**Calculated density of states near the Fermi level, density and volume per atom of crystals of space group R-3m**

The following values of density of states near the Fermi level, density and volume per atom were calculated for 7 crystals of space group R-3m with PBE, using the unnamed code.

| crystal | DOS within 0.2 eV of the Fermi level (states/eV per atom) | density (g/cm³) | volume per atom (Å³) |
|---|---|---|---|
| CaSi2 | 0.169 | 2.43 | 21.964 |
| AgAuPdSn | 0.333 | 11.94 | 18.432 |
| Au3Pd3Sn2 | 0.406 | 13.14 | 18.133 |
| Ta2Nb3N5 | 0.417 | 10.93 | 10.800 |
| ScZn2AuPd4 | 0.467 | 10.42 | 15.900 |
| FePt | 0.812 | 14.76 | 14.117 |
| GaTlCo4Re2 | 0.964 | 13.33 | 13.734 |

Across the table, the density of states near the Fermi level generally falls as the volume per atom rises. The tendency does not hold for FePt and Ta2Nb3N5. The volume per atom of FePt is larger, 14.117 Å³ against 10.800 Å³, but its density of states near the Fermi level, 0.812 states/eV per atom, is higher than that of Ta2Nb3N5, 0.417 states/eV per atom. CaSi2 shows the largest volume per atom, 21.964 Å³, while Ta2Nb3N5 shows the smallest volume per atom, 10.800 Å³. The densities here are likely slightly low, as PBE usually overestimates volumes by a small amount.